### Calculated work function and density of states near the Fermi level of films that contain silicon

Listed: 6 films that contain silicon, with their work function and density of states near the Fermi level from r2SCAN calculations in VASP 6.6.1. The geometries used here come from a relaxation with PBEsol.

| crystal | crystal structure | film | work function (eV) | DOS within 0.2 eV of the Fermi level (states/eV per atom) |
|---|---|---|---|---|
| MoSi2(001) | – | 8 Å, Si at the surface | 4.596 | 0.425 |
| NiPd2IrSi2(11-20) | P3m1 | 5.9 Å | 4.817 | 0.460 |
| Ti2WSi6(001) | C222 | 19.4 Å | 3.743 | 0.482 |
| AlMoSi(0001) | P3_212 | 11.0 Å | 4.097 | 0.580 |
| ZrTaIr2Si2(100) | Pmn2_1 | 7.7 Å | 4.618 | 0.606 |
| ZrHfCo4Si4(010) | C2/m | 3.7 Å | 4.687 | 0.758 |

The highest density of states near the Fermi level belongs to ZrHfCo4Si4(010), at 0.758 states/eV per atom. The lowest belongs to MoSi2(001), at 0.425 states/eV per atom. Work function and density of states near the Fermi level appear unrelated in these data.